Calculations with PET-MAD-S 1.6 in UPET give the lattice parameter a and maximum zone-centre phonon frequency without LO shift of the 13 crystals of the CsCl type listed in the table below.

| crystal | a (Å) | max. phonon at Γ, no LO shift (cm⁻¹) |
|---|---|---|
| CdAg | 3.3481 | 128.2 |
| ZnNi | 2.8458 | 252.7 |
| AlRh | 2.9807 | 284.3 |
| ZrRu | 3.2704 | 168.0 |
| LaAg | 3.7959 | 90.9 |
| TaRu | 3.1537 | 167.8 |
| TiV | 3.1198 | 259.4 |
| TiRu | 3.0735 | 218.5 |
| MgAu | 3.2786 | 196.8 |
| AlRu | 2.9807 | 320.1 |
| HfRu | 3.2389 | 156.5 |
| AlIr | 2.9978 | 281.3 |
| MgPd | 3.1543 | 240.3 |

A larger lattice parameter a mostly goes together with a lower maximum zone-centre phonon frequency without LO shift in this table, although some crystals depart from this. Exceptions exist, and MgAu and TaRu provide one. Although MgAu has the larger lattice parameter a of the two, 3.2786 Å against 3.1537 Å, its maximum zone-centre phonon frequency without LO shift of 196.8 cm⁻¹ is higher than that of TaRu, 167.8 cm⁻¹. Consider the series TiRu 218.5 cm⁻¹, ZrRu 168.0 cm⁻¹, HfRu 156.5 cm⁻¹. One element is replaced by the next one down its group, and each time the maximum zone-centre phonon frequency without LO shift decreases. Of all the crystals in the table, AlRu has the highest maximum zone-centre phonon frequency without LO shift, 320.1 cm⁻¹, and LaAg the lowest, 90.9 cm⁻¹.